**Calculated distance to the site's neighbours and density of states near the Fermi level of point defects in crystals that contain niobium**

Each row is one of 12 point defects in crystals that contain niobium, and the columns give its distance to the site's neighbours and density of states near the Fermi level as calculated with PBEsol using VASP.

| crystal | crystal structure | defect | mean distance to neighbours (Å) | DOS within 0.4 eV of the Fermi level (states/eV per atom) |
|---|---|---|---|---|
| TaNbAl6 | C2/m | Hg-doped, cell of 24 atoms | 2.86 | 0.22 |
| NbAlNi2 | Heusler | Mo-doped, cell of 32 atoms | 2.55 | 0.70 |
| Ta2Nb2AsP3 | Pmm2 | 8.33% Si | 2.56 | 0.26 |
| Nb2SnC | P6_3/mmc | O-doped, cell of 32 atoms | 2.20 | 0.50 |
| Nb2AlCu | Pmmm | 12.5% Ga, −0.5% biaxial strain in the (001) plane | 2.80 | 0.65 |
| Nb4InC3 | P6_3/mmc | 16.7% Zn | 3.06 | 0.25 |
| NbSiC2 | P-4m2 | N-doped, cell of 32 atoms | 1.99 | 0.50 |
| NbWS4 | – | 12.5% P, sheet | 2.43 | 0.54 |
| TiNb2MoN4 | P-3m1 | 25% C | 2.20 | 0.46 |
| Ta2NbN3 | Amm2 | O-doped, cell of 30 atoms | 2.24 | 0.09 |
| TaNb3N4 | Pmm2 | 16.7% V | 2.15 | 0.24 |
| TiNbCo4 | F-43m | Ta-doped, cell of 24 atoms | 2.76 | 1.44 |

Ta-doped TiNbCo4 has the highest density of states near the Fermi level, 1.44 states/eV per atom, and O-doped Ta2NbN3 the lowest, 0.09 states/eV per atom. Sorting by distance to the site's neighbours does not sort the crystals by density of states near the Fermi level in any clear way, so the two seem unrelated in this table. The 4 crystals that contain tantalum have a mean density of states near the Fermi level of 0.20 states/eV per atom, the others one of 0.63 states/eV per atom. Nb2AlCu with 12.5% Ga and Ta-doped TiNbCo4 have nearly the same distance to the site's neighbours (2.80 Å and 2.76 Å), but their density of states near the Fermi level differs clearly: 0.65 states/eV per atom against 1.44 states/eV per atom.